The table below lists the elastic constant C44 and mean nearest-neighbour distance of 11 crystals of three elements, all calculated with PBEsol in GPAW.

| crystal | structure | C44 (GPa) | mean nearest-neighbour distance (Å) |
|---|---|---|---|
| Ca3SbCl3 | Pm-3m | 16.0 | 2.9426 |
| KNa2Bi | Heusler | 16.1 | 3.3920 |
| AgGaS2 | P3m1 | 17.3 | 2.4297 |
| Al2HgTe4 | I-4 | 25.4 | 2.6608 |
| LiYS2 | R-3m | 25.4 | 2.6943 |
| GaAlSb2 | R3m | 26.6 | 2.6522 |
| CdPbAs2 | I-42d | 26.7 | 2.6500 |
| In2SbP | P-4m2 | 32.0 | 2.6353 |
| Ge3SeS2 | P-3m1 | 73.6 | 2.6906 |
| SrFeO3 | cubic perovskite | 107.1 | 2.0610 |
| TaVC2 | P4/mmm | 182.4 | 2.1538 |

If you sort by elastic constant C44, TaVC2 comes out on top with 182.4 GPa, while Ca3SbCl3 sits at the bottom with 16.0 GPa. Crystals with a higher elastic constant C44 tend to have a smaller mean nearest-neighbour distance, though not in every case. An example that goes the other way: the elastic constant C44 of Ge3SeS2 (73.6 GPa) is higher than that of AgGaS2 (17.3 GPa), and still Ge3SeS2 has a larger mean nearest-neighbour distance, 2.6906 Å compared with 2.4297 Å.